Calculated density of states near the Fermi level and work function of films that contain palladium

Using r2SCAN as implemented in VASP, we computed the density of states near the Fermi level and work function of 7 films that contain palladium. The table below summarizes these values. The crystal structures used here had been relaxed beforehand with a different method, LDA.

| crystal | crystal structure | film | DOS within 0.2 eV of the Fermi level (states/eV per atom) | work function (eV) |
|---|---|---|---|---|
| InPd3(111) | Cu3Au type | 9.1 Å | 0.709 | 4.74 |
| PdPt(100) | P4/nmm | 4.1 Å | 2.283 | 4.97 |
| LaPd2Sb2(100) | P4/nmm | 6.9 Å | 0.452 | 4.13 |
| Pd4S(100) | P-42_1c | 5.1 Å | 0.952 | 5.12 |
| HgPd(110) | P4/mmm | 12.7 Å | 0.252 | 4.45 |
| CoPd(10-10) | P-3m1 | 4.5 Å | 0.940 | 4.96 |
| Ni2PdPtSi2(11-20) | P3m1 | 5.8 Å | 0.494 | 4.96 |

In general, the density of states near the Fermi level is higher where the work function is larger, although the trend is not strict. Compare Pd4S(100) with PdPt(100). The work function is larger for Pd4S(100) (5.12 eV against 4.97 eV), but the density of states near the Fermi level of Pd4S(100) is lower (0.952 states/eV per atom against 2.283 states/eV per atom). The values of the work function span from 4.13 eV, found for LaPd2Sb2(100), to 5.12 eV, found for Pd4S(100). PdPt(100) and CoPd(10-10) have nearly the same work function (4.97 eV and 4.96 eV), but their density of states near the Fermi level differs clearly, at 2.283 states/eV per atom and 0.940 states/eV per atom.